Computed formation energy and mean nearest-neighbour distance in crystals of space group Pm that contain oxygen

The table lists 7 crystals of space group Pm that contain oxygen with their formation energy and mean nearest-neighbour distance, all calculated with r2SCAN in VASP 6.6.1.

| crystal | formation energy (eV/atom) | mean nearest-neighbour distance (Å) |
|---|---|---|
| TiTaV2O8 | -2.98 | 1.9181 |
| Mg3ZnCd2O6 | -2.09 | 2.0026 |
| MgCdGe2O4 | -1.55 | 1.9183 |
| Zr3TiTe2O6 | -2.80 | 2.1359 |
| ZrHfTiGeO8 | -3.06 | 1.8583 |
| Hf2WMoO10 | -2.79 | 1.8813 |
| ZrHf2SiO8 | -3.49 | 1.9488 |

Of the crystals in the table, MgCdGe2O4 has the highest formation energy, -1.55 eV/atom, and ZrHf2SiO8 the lowest, -3.49 eV/atom. Knowing the mean nearest-neighbour distance of a crystal in this set says little about its formation energy.